The table below lists the Young's modulus, Debye temperature and maximum zone-centre phonon frequency without LO shift of 12 crystals of two elements, calculated with AM05 in VASP.

| crystal | structure | Young's modulus (GPa) | elastic Debye temperature (K) | max. phonon at Γ, no LO shift (cm⁻¹) |
|---|---|---|---|---|
| SiC | zinc blende | 434.65 | 1141.2 | 789 |
| TaC | rock salt | 565.92 | 588.4 | 566 |
| TiC | rock salt | 461.38 | 942.3 | 547 |
| NbC | rock salt | 514.47 | 762.4 | 546 |
| HfC | rock salt | 466.12 | 552.9 | 454 |
| InN | rock salt | 257.53 | 492.4 | 276 |
| NbMo | CsCl type | 239.22 | 402.3 | 261 |
| ThNi2 | cubic Laves | 130.99 | 265.1 | 252 |
| GeSn | zinc blende | 76.55 | 256.0 | 228 |
| CdTe | zinc blende | 38.54 | 162.4 | 138 |
| NaBr | rock salt | 28.40 | 208.7 | 125 |
| PbS | rock salt | 84.22 | 233.1 | 59 |

In most cases, a crystal with a higher Young's modulus also has a higher maximum zone-centre phonon frequency without LO shift. NbC and SiC run against this tendency. NbC has the higher Young's modulus of the two (514.47 GPa against 434.65 GPa), yet its maximum zone-centre phonon frequency without LO shift is lower (546 cm⁻¹ against 789 cm⁻¹). The Young's modulus ranges from 28.40 GPa for NaBr to 565.92 GPa for TaC.